## Table: gap between filled and empty levels and maximum atomic spin moment of carbon-doped crystals that contain nitrogen

We ran LDA calculations in GPAW for 6 carbon-doped crystals that contain nitrogen. The table gives the resulting gap between filled and empty levels and maximum atomic spin moment for each of them.

| crystal | crystal structure | defect | gap between filled and empty levels (eV) | max. spin moment of an atom (μB) |
|---|---|---|---|---|
| Ge3N4 | P31c | C-doped, cell of 28 atoms | 0.658 | 0.248 |
| Si3N4 | P31c | C-doped, cell of 28 atoms | 0.653 | 0.226 |
| Si9Ge3N16 | P1 | C-doped, cell of 28 atoms | 0.529 | 0.221 |
| Si5GeN8 | Pm | C-doped, cell of 42 atoms | 0.479 | 0.224 |
| MgGeN2 | Pna2_1 | C-doped, cell of 32 atoms | 0.438 | 0.221 |
| MgSiN2 | Pna2_1 | C-doped, cell of 32 atoms | 0.198 | 0.193 |

In most cases, the crystal with the larger gap between filled and empty levels also has the larger maximum atomic spin moment. An exception: C-doped Si9Ge3N16 has a gap between filled and empty levels of 0.529 eV and C-doped Si5GeN8 one of 0.479 eV, so the gap between filled and empty levels of C-doped Si9Ge3N16 is larger. Even so, the maximum atomic spin moment of C-doped Si9Ge3N16 (0.221 μB) is smaller than that of C-doped Si5GeN8 (0.224 μB).